### Computed distance to the site's neighbours, substitution energy and change in volume per atom, sulfur-doped crystals

The distance to the site's neighbours, substitution energy and change in volume per atom shown here were calculated for 8 sulfur-doped crystals with MACE at the MACE-MPA-0+D3(BJ) level.

```
crystal    crystal structure                     defect  mean distance to neighbours (Å)  substitution energy (eV)  change in volume (%)
CdI2                  P6_3mc  S-doped, cell of 24 atoms                            2.569                       1.3                 -1.44
WMoSe4                  Pmma  S-doped, cell of 24 atoms                            2.417                      -0.4                 -0.66
Ga4As3P                P-43m  S-doped, cell of 32 atoms                            2.476                      -0.3                  0.09
Ga4Sb2AsP                 Pm  S-doped, cell of 32 atoms                            2.497                      -0.2                  0.53
SiC                      R3m  S-doped, cell of 70 atoms                            2.196                       1.4                  1.43
MgZn2O3                 Pmm2  S-doped, cell of 48 atoms                            2.295                       2.7                  2.03
Sr3Al2O6              I4/mmm  S-doped, cell of 44 atoms                            2.196                       4.5                  3.48
Al3B5N8                   Cm  S-doped, cell of 32 atoms                            1.924                       4.8                  7.70
```

No crystal in the table exceeds the distance to the site's neighbours of S-doped CdI2, 2.569 Å, and none falls below that of S-doped Al3B5N8, 1.924 Å. In general, the distance to the site's neighbours decreases as the change in volume per atom increases, though not in every case. S-doped Ga4Sb2AsP and S-doped WMoSe4 go against this. S-doped Ga4Sb2AsP has the larger change in volume per atom (0.53 % against -0.66 %), yet its distance to the site's neighbours, 2.497 Å, is larger than that of S-doped WMoSe4, 2.417 Å.

The defects are neutral, and their energies are for atoms exchanged with the pure elements.